For 8 crystals of space group Cmmm, the volume per atom and minimum direct gap were computed with PBEsol in the unnamed code. The table shows them. For completeness: the mean atomic mass is derived from the formula alone.

| crystal | volume per atom (Å³) | minimum direct gap (eV) | mean atomic mass (u) |
|---|---|---|---|
| La4TeSO4 | 20.5 | 2.4 | 78 |
| BaSrZr2O6 | 14.2 | 3.3 | 50 |
| HfTi2Pb3O9 | 12.7 | 2.1 | 69 |
| Sn3PbO8 | 12.6 | 0.2 | 58 |
| HfTiO4 | 11.4 | 2.3 | 48 |
| ZrTi3O8 | 10.9 | 2.1 | 30 |
| ZrSiO4 | 10.3 | 1.4 | 31 |
| HfSiO4 | 10.1 | 1.8 | 45 |

As a tendency, a higher mean atomic mass goes with a larger volume per atom. An exception is HfSiO4: its mean atomic mass is higher than that of ZrTi3O8 (45 u against 30 u), yet its volume per atom is smaller (10.1 Å³ against 10.9 Å³). The volume per atom is largest for La4TeSO4 (20.5 Å³) and smallest for HfSiO4 (10.1 Å³).